We consider 16 crystals that contain copper. Their longitudinal speed of sound, Poisson's ratio, volume per atom and Debye temperature were calculated at the SevenNet-l3i5 level with SevenNet and are listed in the table.

```
crystal,structure,longitudinal speed of sound (km/s),Poisson's ratio,volume per atom (Å³),elastic Debye temperature (K)
TlCu3O2,R-3m,3.0,0.4292,16.476,139
CuAu3Sn4,C2/m,3.0,0.3979,22.707,146
CuAsO,Pnma,3.8,0.3792,14.861,229
NaCuAs,P6_3/mmc,3.9,0.3182,20.733,244
CoCu3Ag,Imm2,4.4,0.3710,13.072,284
Cu2PdPt,C2/m,4.4,0.3561,13.891,293
Sc2V2CuIr,P4/mmm,4.5,0.3799,16.363,262
Al2Ni2Cu3Ag,Pmm2,4.9,0.3721,12.829,316
CoNiCuGe2,Pm,5.1,0.3526,13.001,348
Al6CoCu2Ag,P3m1,5.6,0.3549,15.400,354
CuO,rock salt,5.6,0.4019,9.508,363
Co3Ni4Cu,P2/m,6.0,0.3140,10.916,471
Co3Cu2,C2/m,6.2,0.3559,11.033,439
Co2NiCu,I4/mmm,6.3,0.3443,11.103,457
Al2GaInCu4O8,C2/m,6.4,0.3341,11.459,476
MgAl4CuO8,F-43m,8.5,0.3406,9.759,655
```

The Debye temperature and the volume per atom broadly move in opposite directions: a higher Debye temperature usually goes with a smaller volume per atom. Compared with CuO, Al2GaInCu4O8 has a higher Debye temperature (476 K versus 363 K) but a volume per atom that is larger (11.459 Å³ versus 9.508 Å³), contrary to the general tendency. Among these crystals, CuAu3Sn4 has the largest volume per atom, 22.707 Å³, and CuO the smallest, 9.508 Å³.